This brief collects calculated values of maximum shift of a host atom, outward shift of the neighbours and defect formation energy for 7 point defects in crystals that contain zirconium. All calculations were done with SevenNet-l3i5 in SevenNet.

| crystal | crystal structure | defect | max. shift of a host atom (Å) | mean outward shift of neighbours (Å) | defect formation energy (eV) |
|---|---|---|---|---|---|
| Zr2Hf3N5 | R-3m | N vacancy (next to 3 Hf and 3 Zr), cell of 29 atoms | 0.045 | 0.0 | 3.1 |
| ZrTa2C3 | I4/mmm | C vacancy (next to 2 Ta and 4 Zr), cell of 29 atoms | 0.130 | 0.1 | 0.8 |
| Zr2HfTiO8 | Cmmm | Ti-on-Zr antisite, cell of 24 atoms | 0.176 | −0.1 | 0.9 |
| ZrSO | P4/nmm | Zr vacancy, cell of 23 atoms | 0.220 | 0.2 | 8.7 |
| ZrSiO4 | F-43m | O vacancy, cell of 23 atoms | 0.346 | −0.3 | 5.8 |
| ZrSiC2 | P3m1 | Si vacancy (site 2 of 2), cell of 31 atoms | 0.553 | 0.5 | 6.0 |
| ZrHfTi2O8 | C222 | Ti vacancy, cell of 35 atoms | 0.853 | −0.1 | 12.0 |

The defect formation energy does not follow the outward shift of the neighbours in any clear way across this set. Defect energies are given for neutral defects, with atoms exchanged with the pure elements.